Computed maximum zone-centre phonon frequency without LO shift, minimum optical phonon frequency, mean nearest-neighbour distance and density across crystals that contain aluminium

This entry collects 14 crystals that contain aluminium. For each one, the maximum zone-centre phonon frequency without LO shift, minimum optical phonon frequency, mean nearest-neighbour distance and density were calculated with PET-OMat-S+D3(BJ), and the runs were done in UPET.

```
crystal          structure  max. phonon at Γ, no LO shift (cm⁻¹)  min. optical phonon at Γ (cm⁻¹)  mean nearest-neighbour distance (Å)  density (g/cm³)
Al5As4P                I-4                                   416                            111.2                                2.410              3.5
AlSb              wurtzite                                   325                             43.8                                2.663              4.2
Al3Ga5Sb6As2            Pm                                   347                             34.6                                2.571              5.0
AlIn2P3               Imm2                                   428                             64.1                                2.419              4.1
Al3Ga5Se8             P3m1                                   407                             12.8                                2.468              4.5
Al2AsP              Pmn2_1                                   435                             83.1                                2.382              3.1
LiAlI4               P-4m2                                   320                             34.0                                2.687              4.5
Al2O3                 C2/m                                   827                            203.9                                1.793              3.6
Sc5AlN6             P4/mmm                                   777                            −67.2                                2.148              4.3
AlGaIn3Sb5              Cm                                   302                             33.9                                2.711              5.4
LiAlC         half-Heusler                                   602                            538.2                                2.102              2.7
LiAlBr4              P-4m2                                   317                             21.5                                2.483              4.0
Al2InBAs4               Pm                                   564                             58.5                                2.300              4.6
AlAsN2                P3m1                                   839                            100.4                                1.916              4.0
```

Looking down the table, you will see that a lower minimum optical phonon frequency mostly comes with a higher density, although not in every case. There are exceptions, Al2InBAs4 among them. Its density (4.6 g/cm³) is higher than that of LiAlBr4 (4.0 g/cm³), while its minimum optical phonon frequency (58.5 cm⁻¹) is higher than that of LiAlBr4 (21.5 cm⁻¹). At 5.4 g/cm³, AlGaIn3Sb5 tops the table in density, while LiAlC sits at the bottom with 2.7 g/cm³. For the 3 entries that contain gallium, the density averages 5.0 g/cm³. For all other entries the average is 3.9 g/cm³.

A word on the phonon frequencies listed here: any negative number marks an imaginary frequency, which tells us the structure is unstable in this form.